Using GPAW, I obtained the elastic constant C13 and lattice parameter a of 6 crystals of space group P4/nmm that contain fluorine at the PBEsol level. These calculated values are listed in the table.

```
crystal  C13 (GPa)  a (Å)
BaHgAsF       36.5  4.445
SrCdSbF       33.8  4.421
BaClF         38.4  4.359
CaAgTeF       45.6  4.115
PbClF         45.6  4.061
CaClF         46.6  3.852
```

On the whole, the lattice parameter a falls as the elastic constant C13 rises: where the elastic constant C13 is higher, the lattice parameter a is mostly smaller. The trend breaks down for BaHgAsF relative to SrCdSbF. Its elastic constant C13 is higher, at 36.5 GPa against 33.8 GPa, but its lattice parameter a is larger, at 4.445 Å against 4.421 Å. I find the highest elastic constant C13 for CaClF (46.6 GPa) and the lowest elastic constant C13 for SrCdSbF (33.8 GPa). The present results do not establish that every crystal considered here can be synthesized. Some of them are known only from calculations.